The band gap and ionisation energy of films with (010) faces

For 15 films with (010) faces, the band gap and ionisation energy given below were calculated with SCAN using VASP. The crystal structures were relaxed beforehand with PBEsol.

```
crystal           crystal structure              film  band gap (eV)  ionisation energy (eV)
AlGa2In2As5(010)                 Cm             6.2 Å            0.6                     5.3
Si3Sn(010)                     Fmm2  19.2 Å, H-capped            0.6                     4.4
SiGe(010)                      Ama2  22.2 Å, H-capped            0.8                     4.7
Bi3SbTe3Se3(010)                 Cm             8.5 Å            0.9                     5.0
GaIn3N4(010)                     Cm             3.4 Å            1.4                     5.6
Al2In3SbP4(010)                  Cm             8.2 Å            1.5                     5.5
Rb2S(010)                      Pnma             7.6 Å            1.8                     2.9
Zn3Hg2SeS4(010)                Imm2             4.0 Å            1.8                     5.5
ZnCd2SeS2(010)                 Imm2            12.2 Å            1.9                     6.0
BaS2(010)                      C2/c             9.4 Å            2.2                     4.6
HfO2(010)                    P2_1/c             5.2 Å            2.4                     4.1
Na2Zn2S3(010)                P2_1/c            10.6 Å            2.9                     5.2
TiO2(010)                      Pbcn            11.0 Å            3.0                     7.5
CaH2(010)                      Pnma             7.1 Å            3.6                     4.6
ZrHfO4(010)                      Pc             5.0 Å            3.9                     7.6
```

Across the table, the ionisation energy and the band gap vary without a recognizable connection. A close match in ionisation energy between AlGa2In2As5(010) (5.3 eV) and Na2Zn2S3(010) (5.2 eV) does not extend to the band gap, which is 0.6 eV and 2.9 eV respectively.